Crystals that contain platinum: calculated density of states near the Fermi level, Fermi velocity, density and volume per atom

Here we look at 11 crystals that contain platinum. Their density of states near the Fermi level, Fermi velocity, density and volume per atom, given in the table, come from calculations with PBE+rVV10L carried out in VASP.

```
crystal               DOS within 0.2 eV of the Fermi level (states/eV per atom)  mean Fermi velocity (×10⁵ m/s)  density (g/cm³)  volume per atom (Å³)
AuPt (R-3m)                                                                0.60                           6.241           19.772                16.463
AuPt (WC type)                                                             0.52                           6.859           19.688                16.534
AuPt (CsCl type)                                                           0.74                           4.332           19.668                16.550
ZnPt3 (Cu3Au type)                                                         0.89                           4.331           18.006                15.000
GaPt3 (Cu3Au type)                                                         0.67                           3.418           17.953                15.145
InPt3 (Cu3Au type)                                                         0.78                           3.826           17.724                16.397
FePt (P4/mmm)                                                              0.66                           5.079           15.048                13.845
ScPt (CsCl type)                                                           0.61                           7.226           11.172                17.839
PtSe2 (CdI2 type)                                                          0.23                           4.097            9.411                20.763
Ti2AlPt (P3m1)                                                             0.77                           2.476            8.191                16.107
Al2Pt (antifluorite)                                                       0.40                           9.876            7.924                17.396
```

Sorting the crystals by density leaves the volume per atom scattered, so within this table the two are not clearly related. The relation we need is simple. Density is the mean atomic mass divided by the volume per atom, and when these are expressed in u and Å³, the factor 1.6605 converts the quotient into g/cm³.